## Films with (111) faces, band gap and electron affinity from calculation

For 7 films with (111) faces, band gap and electron affinity were computed at the PBE level using VASP and are summarized in the table. Crystal structures were relaxed beforehand with PBEsol.

```
crystal        crystal structure                     film  band gap (eV)  electron affinity (eV)
SrF2(111)               fluorite                   13.3 Å          6.461                     1.2
Ag8SeO3(111)                   –  11 Å, Se at the surface          0.667                     4.4
Cs2TiCl6(111)              Fm-3m                    5.9 Å          2.402                     4.2
Ag8SO3(111)                    –   11 Å, S at the surface          0.653                     4.5
Ag2O(111)                      –   11 Å, O at the surface          0.411                     4.6
Cu2O(111)                  Pn-3m                    7.3 Å          0.601                     4.2
Cs2HfCl6(111)              Fm-3m                    5.9 Å          4.359                     2.5
```

The largest electron affinity is found for Ag2O(111), the smallest electron affinity for SrF2(111). A larger electron affinity is mostly accompanied by a smaller band gap. For Ag8SeO3(111) and Cu2O(111) the trend does not hold: Ag8SeO3(111) has the larger electron affinity (4.4 eV, 4.2 eV for Cu2O(111)), and its band gap of 0.667 eV is larger than the 0.601 eV of Cu2O(111). For the subset of 4 crystals that contain oxygen, the mean electron affinity is 4.4 eV. For the remaining crystals it is 2.6 eV.